**The density, mean nearest-neighbour distance and density of states near the Fermi level of selected crystals that contain cobalt, as calculated**

For 14 crystals that contain cobalt, we report the density, mean nearest-neighbour distance and density of states near the Fermi level as obtained from calculations with SCAN, run in VASP 6.6.1. Unlike the other columns, the mean atomic mass is not calculated in these runs. It is derived from the formula alone.

```
crystal       structure  density (g/cm³)  mean nearest-neighbour distance (Å)  mean atomic mass (u)  DOS within 0.2 eV of the Fermi level (states/eV per atom)
CoSi2          fluorite            5.136                                 2.29                 38.37                                                      0.319
CoCu2          fluorite            7.452                                 2.38                 62.01                                                      0.366
ScCo2Si2         I4/mmm            5.491                                 2.35                 43.80                                                      0.389
CoPtSi     half-Heusler           11.783                                 2.35                 94.03                                                      0.391
YCo2Ge2          I4/mmm            7.648                                 2.45                 70.41                                                      0.451
FeCoB              Fmmm            7.956                                 2.12                 41.86                                                      0.520
FeCo3              Cmmm            8.814                                 2.48                 58.16                                                      0.548
Al2Co      antifluorite            4.317                                 2.42                 37.63                                                      0.584
FeCo3            P4/mmm            8.883                                 2.45                 58.16                                                      0.619
TaCo3        Cu3Au type           12.919                                 2.53                 89.44                                                      0.630
TiTaCo6          P4/mmm           10.745                                 2.50                 72.80                                                      0.676
V2CoNiSi2           R3m            5.829                                 2.32                 45.95                                                      0.727
Co3Rh             P-6m2           10.074                                 2.47                 69.93                                                      0.783
TiAlCoAg           P4mm            7.158                                 2.54                 60.41                                                      0.821
```

Of all entries, TaCo3 has the highest density, at 12.919 g/cm³, while Al2Co has the lowest density, at 4.317 g/cm³. The densities and mean atomic masses in the table broadly rise together, so that a crystal with a higher density usually also has a higher mean atomic mass. An example that runs the other way is FeCoB, whose density of 7.956 g/cm³ is higher than the 7.158 g/cm³ of TiAlCoAg, while its mean atomic mass, 41.86 u, is lower than the 60.41 u found for TiAlCoAg. Even with heavier atoms, TiAlCoAg ends up less dense than FeCoB, because its volume per atom of 14.015 Å³ exceeds the 8.737 Å³ of FeCoB by enough to compensate. Since density is simply mean atomic mass over volume per atom, nothing else is needed to explain this.